Crystals that contain gallium: calculated band gap and volume per atom

We consider 9 crystals that contain gallium. Their band gap and volume per atom were calculated at the MS1 level with VASP and are listed in the table. The mean atomic mass needs no calculation, since it follows from the chemical formula alone.

| crystal | structure | mean atomic mass (u) | band gap (eV) | volume per atom (Å³) |
|---|---|---|---|---|
| MgGa2Te3Se | P1 | 89 | 1.88 | 31.25 |
| AlGa3Te2S4 | Cm | 62 | 2.45 | 26.46 |
| MgGa2Se4 | I-4 | 69 | 2.42 | 25.95 |
| Ga3As2P | I-4m2 | 65 | 1.17 | 22.17 |
| Ga2Cu2Se3S | C2 | 67 | 0.54 | 21.11 |
| Hf3Ga2 | P4/mbm | 135 | 0.00 | 18.86 |
| SrGa2Ir3 | P6/mmm | 134 | 0.00 | 17.47 |
| GaPd | CsCl type | 88 | 0.00 | 14.39 |
| Ga2Ru | Fddd | 80 | 0.21 | 13.86 |

Of all entries, MgGa2Te3Se shows the largest volume per atom and Ga2Ru the smallest, at 31.25 Å³ and 13.86 Å³ respectively. In general, the volume per atom is larger where the band gap is larger, with some exceptions.

Ga2Ru runs against this trend. Its band gap is larger than that of Hf3Ga2 (0.21 eV against 0.00 eV), yet its volume per atom is smaller (13.86 Å³ against 18.86 Å³). The 3 crystals that contain selenium have a mean volume per atom of 26.10 Å³, the others one of 18.87 Å³.